# Sheets that contain iodine, calculated minimum direct gap, ionisation energy and electron affinity

The following values of minimum direct gap, ionisation energy and electron affinity were calculated for 8 sheets that contain iodine with HSE06@PBE, using GPAW. Prior to these calculations, the structures were relaxed with r2SCAN+D3(BJ).

```
crystal          form  minimum direct gap (eV)  ionisation energy (eV)  electron affinity (eV)
LaI3         2 layers                    5.021                    7.30                     2.4
LaIO         2 layers                    5.267                    7.14                     1.9
MgI2         3 layers                    4.866                    6.97                     2.4
CdI2     single layer                    3.561                    6.88                     3.6
PbI2         3 layers                    3.011                    6.70                     3.7
ZnI2         3 layers                    3.511                    6.59                     3.1
HgI2         5 layers                    2.176                    6.56                     4.4
SbI3     single layer                    2.991                    6.50                     3.7
```

In most cases, a higher ionisation energy goes with a larger minimum direct gap. The tendency does not hold for LaI3 and LaIO. Although LaI3 has the higher ionisation energy, 7.30 eV compared with 7.14 eV, its minimum direct gap of 5.021 eV is smaller than the 5.267 eV of LaIO. The ionisation energy ranges from 6.50 eV for SbI3 to 7.30 eV for LaI3. ZnI2 and HgI2 have nearly the same ionisation energy (6.59 eV and 6.56 eV), but their minimum direct gap differs clearly: 3.511 eV against 2.176 eV.